### Computed band gaps of crystals that contain nitrogen

The band gaps of 9 crystals that contain nitrogen were calculated with WC in FLEUR and are listed below. Structural relaxation was done separately, with PBEsol. Unlike the other columns, the mean atomic mass is not a result of the calculations but of the formula.

| crystal | mean atomic mass (u) | band gap (eV) |
|---|---|---|
| Y2ScGaN4 (R-3m) | 43.6 | 0.522 |
| BaBe2N2 (I4/mcm) | 36.7 | 1.253 |
| Ti2Nb3CN4 (Immm) | 44.2 | 0.000 |
| Sc4AlGaN6 (C2/m) | 30.0 | 0.641 |
| MoN (rock salt) | 55.0 | 0.000 |
| La2ScAlN4 (R3m) | 50.7 | 0.207 |
| GaAl3N4 (Pm) | 25.8 | 3.486 |
| YSc3In2P3N3 (C2/m) | 49.0 | 0.150 |
| YSc2In2N5 (Imm2) | 47.8 | 1.191 |

For the 3 crystals that contain gallium, the band gap averages 1.550 eV. For the remaining crystals it averages 0.467 eV. In most cases, the crystal with the higher mean atomic mass has the smaller band gap. Counterexample: La2ScAlN4 and Ti2Nb3CN4. Mean atomic mass: 50.7 u and 44.2 u. Band gap: 0.207 eV and 0.000 eV. So La2ScAlN4 has the higher mean atomic mass and yet the larger band gap.